Young's modulus, elastic constant C12 and Debye temperature of crystals that contain aluminium

The table lists the Young's modulus, elastic constant C12 and Debye temperature of 7 crystals that contain aluminium, which we calculate with r2SCAN in the unnamed code.

```
crystal    structure  Young's modulus (GPa)  C12 (GPa)  elastic Debye temperature (K)
Ga3AlAs4       P-4m2                 116.23         24                         361.23
Al2AsP         P-4m2                 121.33         31                         471.12
Ti3Al2Mo3        R32                 167.07        132                         416.60
LiAl2Rh      Heusler                 169.09        109                         503.72
Al6Ru            R-3                 191.31         99                         573.40
ThAl8Ni4      I4/mmm                 223.71         64                         526.82
NbAl5Ir2      I4/mmm                 270.69        110                         480.96
```

Of all crystals listed, NbAl5Ir2 shows the highest Young's modulus, at 270.69 GPa, while Ga3AlAs4 shows the lowest, at 116.23 GPa. The data show a broad trend in which the Young's modulus is higher where the Debye temperature is higher. The tendency does not hold for Al6Ru and NbAl5Ir2. With a Debye temperature of 573.40 K, Al6Ru exceeds NbAl5Ir2 (480.96 K) in this respect, but its Young's modulus of 191.31 GPa is lower than that of NbAl5Ir2, which is 270.69 GPa.